### Table of calculated outward shift of the neighbours and maximum shift of a host atom: point defects in crystals that contain manganese

The table lists the outward shift of the neighbours and maximum shift of a host atom of 9 point defects in crystals that contain manganese, calculated with PET-OMat-S in UPET.

| crystal | crystal structure | defect | mean outward shift of neighbours (Å) | max. shift of a host atom (Å) |
|---|---|---|---|---|
| Nb2MnCoSb2 | R3m | Mn-on-Co antisite, cell of 24 atoms | −0.024 | 0.040 |
| MnB2 | P6/mmm | Mn-on-B antisite, cell of 24 atoms | 0.090 | 0.288 |
| MnSbSe2I | C2/m | Mn-on-Sb antisite, cell of 30 atoms | −0.129 | 0.261 |
| Sc2MnSe4 | spinel | Se vacancy, cell of 27 atoms | 0.755 | 1.944 |
| TiMnRh2 | Heusler | Mn-on-Rh antisite, cell of 32 atoms | −0.038 | 0.038 |
| Ba2MnMoO6 | Fm-3m | Ba vacancy, cell of 29 atoms | 0.065 | 0.304 |
| MnBe2 | P6_3/mmc | Be vacancy (site 1 of 2), cell of 35 atoms | −0.051 | 0.055 |
| Mn2SeS | R-3m | Se-on-Mn antisite, cell of 28 atoms | 0.365 | 0.540 |
| MnPt3 | Cu3Au type | Pt-on-Mn antisite, cell of 32 atoms | 0.025 | 0.025 |

The table shows a tendency for the outward shift of the neighbours to increase along with the maximum shift of a host atom. The tendency does not hold between the Mn-on-Sb antisite in MnSbSe2I and the Pt-on-Mn antisite in MnPt3: the maximum shift of a host atom is 0.261 Å for the Mn-on-Sb antisite in MnSbSe2I and 0.025 Å for the Pt-on-Mn antisite in MnPt3, but the outward shift of the neighbours is −0.129 Å for the Mn-on-Sb antisite in MnSbSe2I and 0.025 Å for the Pt-on-Mn antisite in MnPt3, so the Mn-on-Sb antisite in MnSbSe2I has the smaller outward shift of the neighbours.